The table lists the mean nearest-neighbour distance, density and formation energy of 7 crystals that contain nitrogen, calculated with LDA in SIESTA 5.4.2. The mean atomic mass follows directly from each formula.

```
crystal      structure  mean nearest-neighbour distance (Å)  density (g/cm³)  mean atomic mass (u)  formation energy (eV/atom)
ZrTi3V2N6         Pmm2                                2.068            6.231                  35.1                       -2.10
TiTaNbN3          C2/c                                2.115           10.085                  60.6                       -1.90
Zr3Si3N8          R-3m                                1.887            5.161                  33.6                       -1.54
SrBiNO2         I4/mcm                                2.240            7.706                  68.5                       -1.35
Zr2HfAlN          Cmcm                                2.350            8.101                  80.4                       -1.25
Na3Sc3Ga2N6        P-6                                2.008            3.980                  30.5                       -1.00
Ga2In3AsN4         R3m                                2.107            6.478                  61.5                       -0.31
```

At -0.31 eV/atom, the formation energy of Ga2In3AsN4 is the highest in the table. At -2.10 eV/atom, that of ZrTi3V2N6 is the lowest. Across this table, formation energy and mean atomic mass are not clearly related. Similar mean atomic mass does not mean similar formation energy: TiTaNbN3 and Ga2In3AsN4 have 60.6 u and 61.5 u, but -1.90 eV/atom and -0.31 eV/atom.

Calculated with LDA, volumes are usually a little smaller than measured and densities a little larger. The calculations do not settle whether these crystals can be made, and some of them have never existed outside paper.